This table lists the band gaps of 12 crystals of space group P6_3mc, calculated with r2SCAN in the unnamed plane-wave code. Before the present calculations, each structure was relaxed with PBE. The mean atomic mass is not a calculated result. It follows directly from the chemical formula.

| crystal | mean atomic mass (u) | band gap (eV) |
|---|---|---|
| Ga2InN3 | 49.38 | 0.795 |
| Na6MgO4 | 20.57 | 2.658 |
| MgCu6O4 | 42.69 | 0.000 |
| TiNbAlC | 44.94 | 0.000 |
| WSiC2 | 58.99 | 0.000 |
| ScGa2N3 | 37.74 | 2.473 |
| Li6MgO4 | 11.81 | 5.010 |
| SiSnC2 | 42.70 | 1.395 |
| MgAg6O4 | 66.87 | 0.000 |
| ZnS | 48.72 | 2.579 |
| ScNbInC | 66.17 | 0.000 |
| AlGa2N3 | 34.74 | 2.774 |

- The mean band gap is 0.349 eV for the 4 crystals that contain carbon and 2.036 eV for the rest of the table.
- Crystals with a larger band gap tend to have a lower mean atomic mass, although the relation is not strict.
- One case that departs from this is Ga2InN3, whose band gap of 0.795 eV exceeds the 0.000 eV of MgCu6O4, while its mean atomic mass of 49.38 u is higher than the 42.69 u of MgCu6O4.